Calculations with r2SCAN in GPAW gave effective hole mass, volume per atom, effective electron mass and density for 19 crystals that contain sulfur, as tabulated below.

| crystal | structure | hole mass (mₑ) | volume per atom (Å³) | electron mass (mₑ) | density (g/cm³) |
|---|---|---|---|---|---|
| CdHgS2 | R3m | 0.197 | 25.807 | 0.070 | 6.07 |
| ZnCd3Te2SeS | Pm | 0.199 | 29.203 | 0.093 | 5.46 |
| Ga4Ge2SeS | I-4 | 0.213 | 22.994 | 0.068 | 4.83 |
| Zn4TeSeS2 | P3m1 | 0.329 | 22.320 | 0.169 | 4.95 |
| MgZnSeS | P3m1 | 0.463 | 22.711 | 0.211 | 3.67 |
| NbCu3Te2S2 | Cmm2 | 0.467 | 23.462 | 0.974 | 5.33 |
| MgCdSeS | Pmm2 | 0.474 | 25.654 | 0.199 | 4.01 |
| AlGaCu2Se2S2 | C2 | 0.516 | 20.166 | 0.173 | 4.59 |
| GaInS2 | I222 | 0.535 | 23.334 | 0.360 | 4.42 |
| ScCdS2Cl | P2/m | 0.551 | 23.238 | 0.351 | 3.67 |
| BaS | rock salt | 0.597 | 33.391 | 0.430 | 4.21 |
| GaAg2BiS4 | I-42m | 0.628 | 24.741 | 0.609 | 5.22 |
| ZrZnCu2Se3S | P1 | 0.678 | 22.242 | 0.598 | 5.16 |
| Li2S | antifluorite | 0.750 | 15.545 | 0.399 | 1.64 |
| Ca3SiS | Imma | 0.763 | 28.513 | 0.693 | 2.10 |
| Li3SbS4 | I-43m | 0.765 | 20.146 | 1.187 | 2.79 |
| TaCu3S4 | P-43m | 0.815 | 20.908 | 1.208 | 4.96 |
| CaBeSeS | P3m1 | 1.213 | 23.374 | 0.309 | 2.84 |
| Na2SrSnS4 | I-42m | 1.291 | 25.462 | 0.346 | 3.10 |

Effective hole mass is largest for Na2SrSnS4 (1.291 mₑ) and smallest for CdHgS2 (0.197 mₑ). In most pairs of crystals, the one with the larger effective electron mass also has the larger effective hole mass. An exception: NbCu3Te2S2 has an effective electron mass of 0.974 mₑ against 0.309 mₑ for CaBeSeS, so the larger value, but an effective hole mass of 0.467 mₑ against 1.213 mₑ, which is smaller. Another exception: GaAg2BiS4 has a larger effective electron mass than Na2SrSnS4 (0.609 mₑ versus 0.346 mₑ), while its effective hole mass is smaller (0.628 mₑ versus 1.291 mₑ). The effective electron mass of ScCdS2Cl is 0.351 mₑ, close to 0.346 mₑ for Na2SrSnS4. Their effective hole mass values, 0.551 mₑ and 1.291 mₑ, are clearly apart. Of the crystals, 3 contain tellurium. Their effective hole mass averages 0.332 mₑ, against 0.653 mₑ for the remainder.